Listed are 6 sheets that contain germanium together with their mean nearest-neighbour distance, minimum direct gap and in-plane Young's modulus. The numbers come from calculations with PBEsol, run in the unnamed code.

```
crystal,mean nearest-neighbour distance (Å),minimum direct gap (eV),in-plane Young's modulus (N/m)
GeSb2Te4,2.9469,0.550,87
GeTe,2.6969,0.780,49
GeSe,2.5008,0.896,45
Ge4Br4NCl,2.2530,2.233,9
Ge2BrN,2.1602,1.046,70
TiGeO3,1.9163,2.072,116
```

There is a general tendency for a larger minimum direct gap to go with a smaller mean nearest-neighbour distance. Do not expect it to hold for every pair. Compare Ge4Br4NCl with Ge2BrN. The minimum direct gap is 2.233 eV for Ge4Br4NCl and 1.046 eV for Ge2BrN, so Ge4Br4NCl has the larger minimum direct gap. Even so, its mean nearest-neighbour distance is larger: 2.2530 Å against 2.1602 Å. Of all entries, Ge4Br4NCl has the largest minimum direct gap (2.233 eV) and GeSb2Te4 has the smallest minimum direct gap (0.550 eV).